Lithium interstitials in crystals that contain oxygen: calculated defect formation energy and maximum shift of a host atom

Using MACE with MACE-MPA-0, we calculated the defect formation energy and maximum shift of a host atom of 14 lithium interstitials in crystals that contain oxygen, and the results are collected in the table.

| crystal | crystal structure | defect | defect formation energy (eV) | max. shift of a host atom (Å) |
|---|---|---|---|---|
| ZrHfO4 | P-4m2 | Li interstitial, cell of 25 atoms | 0.84 | 0.19 |
| Y2ScAlO6 | P-6m2 | Li interstitial, cell of 31 atoms | 0.63 | 0.17 |
| SrTiO3 | cubic perovskite | Li interstitial, cell of 41 atoms | 0.55 | 0.34 |
| Mg5ZnO6 | Cm | Li interstitial, cell of 37 atoms | 0.49 | 0.19 |
| MgZnO2 | Cm | Li interstitial, cell of 37 atoms | 0.20 | 0.19 |
| Zr3TiO8 | I-42m | Li interstitial, cell of 25 atoms | 0.11 | 0.19 |
| MgZn3O4 | P3m1 | Li interstitial, cell of 33 atoms | 0.08 | 0.14 |
| MgZn5O6 | P3m1 | Li interstitial, cell of 37 atoms | -0.11 | 0.21 |
| Na3SbO3 | I-43m | Li interstitial, cell of 29 atoms | -0.17 | 0.40 |
| SnSiO4 | Cmmm | Li interstitial, cell of 25 atoms | -0.24 | 0.19 |
| SiO2 | P3_121 | Li interstitial, cell of 28 atoms | -0.75 | 0.19 |
| Ga2O3 | R-3c | Li interstitial, cell of 41 atoms | -0.89 | 0.28 |
| SnO2 | P4_2/mnm | Li interstitial, cell of 25 atoms | -1.12 | 0.12 |
| ZrHf2GeO8 | P2/m | Li interstitial, cell of 25 atoms | -1.21 | 0.33 |

The Li interstitial in ZrHfO4 has the highest defect formation energy in the table, at 0.84 eV, and the Li interstitial in ZrHf2GeO8 the lowest, at -1.21 eV. No clear relation between maximum shift of a host atom and defect formation energy appears in this table. The defects are neutral, and their energies are for atoms exchanged with the pure elements.